This table reports calculated surface energy and mean nearest-neighbour distance for 16 films that contain germanium. All values come from MACE-MPA-0 calculations performed in MACE 0.3.16.

| crystal | crystal structure | film | surface energy (J/m²) | mean nearest-neighbour distance (Å) |
|---|---|---|---|---|
| ZrGeTe(100) | P4/nmm | 5.8 Å | 1.1 | 2.843 |
| BaScSiGe(010) | Amm2 | 8.5 Å | 0.9 | 2.759 |
| GeSnTeSe(11-20) | R3m | 14.9 Å | 0.3 | 2.753 |
| TiGe2(010) | Fddd | 8.5 Å | 1.3 | 2.630 |
| Ti2SiGe(010) | Cmmm | 6.5 Å | 1.0 | 2.600 |
| Li2ZnGe(110) | F-43m | 6.5 Å | 0.7 | 2.595 |
| Pt2Ge(10-10) | P-62m | 5.9 Å | 1.3 | 2.521 |
| CaBe2Ge2(100) | P4/nmm | 6.0 Å | 0.8 | 2.478 |
| MnNi2Ge(110) | Heusler | 6.1 Å | 1.3 | 2.471 |
| ZnCo2Ge(110) | Heusler | 4.0 Å | 1.3 | 2.470 |
| Mn2CoGe(110) | F-43m | 6.0 Å | 1.7 | 2.456 |
| NiPtSiGe(100) | Pmn2_1 | 3.5 Å | 1.1 | 2.376 |
| Ni2SiGe(100) | Pmn2_1 | 10.2 Å | 1.6 | 2.307 |
| Si3Ge2C(100) | I-4m2 | 7.2 Å | 0.9 | 2.135 |
| Si2GeC(11-20) | P3m1 | 5.2 Å | 0.8 | 2.019 |
| MgGeO3(100) | C2/m | 12.4 Å | 0.3 | 1.830 |

With a mean nearest-neighbour distance of 2.843 Å, ZrGeTe(100) stands at the top of the set. MgGeO3(100) stands at the bottom, with 1.830 Å. Taken across the table, surface energy and mean nearest-neighbour distance vary without any evident pattern between them.